In the table, calculated values of the distance to the site's neighbours and density of states near the Fermi level are given for 7 point defects in crystals that contain niobium. The calculations were performed with the unnamed code at the HISS level.

```
crystal   crystal structure                      defect  mean distance to neighbours (Å)  DOS within 0.4 eV of the Fermi level (states/eV per atom)
Nb2Si3C5               P3m1                    8.33% Sb                            2.067                                                      0.228
Nb                      bcc  Al-doped, cell of 32 atoms                            2.855                                                      1.041
Ba2Nb5O9             P4/mmm  Sb-doped, cell of 32 atoms                            2.282                                                      0.144
Nb2Al3Cu           P6_3/mmc                    16.7% Pd                            2.501                                                      0.215
NbAl3                I4/mmm                    6.67% In                            2.875                                                      0.126
NbCr2           cubic Laves   V-doped, cell of 24 atoms                            2.469                                                      0.518
NbS               NiAs type  Sb-doped, cell of 48 atoms                            2.622                                                      0.456
```

Of all entries, NbAl3 with 6.67% In has the largest distance to the site's neighbours and Nb2Si3C5 with 8.33% Sb the smallest, with 2.875 Å and 2.067 Å respectively. Within this table, the distance to the site's neighbours shows no recognisable trend with the density of states near the Fermi level.